**Crystals of space group Pmm2 that contain iodine: lattice parameter c and density**

The table below gives the lattice parameter c and density of 9 crystals of space group Pmm2 that contain iodine, as calculated with PBE+D3(BJ) in CP2K 2026.2. It should be understood that the mean atomic mass follows from the formula and is not a calculated result.

| crystal | c (Å) | mean atomic mass (u) | density (g/cm³) |
|---|---|---|---|
| BaZnAsI | 5.326 | 101.1 | 4.434 |
| AgAuICl | 5.905 | 116.8 | 7.524 |
| CuAuICl | 6.198 | 105.7 | 7.366 |
| CaZnAsI | 6.646 | 76.8 | 3.734 |
| SrZnAsI | 6.664 | 88.7 | 3.914 |
| SrCaPI | 7.500 | 71.4 | 2.861 |
| ZnPbAsI | 7.598 | 118.6 | 5.757 |
| SrPbAsI | 8.384 | 124.2 | 4.535 |
| SrPbPI | 8.483 | 113.2 | 4.335 |

At the upper end of the range in density stands AgAuICl, with 7.524 g/cm³. At the lower end stands SrCaPI, with 2.861 g/cm³. As a rule, the mean atomic mass and the density rise together in this table, although individual crystals may depart from this. An exception is found in SrPbAsI and AgAuICl. The mean atomic mass of SrPbAsI is higher (124.2 u against 116.8 u), but its density, at 4.535 g/cm³, is lower than that of AgAuICl, at 7.524 g/cm³. The volume per atom of SrPbAsI is 45.467 Å³, while that of AgAuICl is 25.776 Å³. This difference accounts for the lower density of SrPbAsI, even though its atoms are heavier. The 4 crystals that contain strontium have a mean density of 3.911 g/cm³, while the remaining crystals have a mean of 5.763 g/cm³. These calculations leave open whether every crystal listed can be synthesised. Several of them exist only on paper.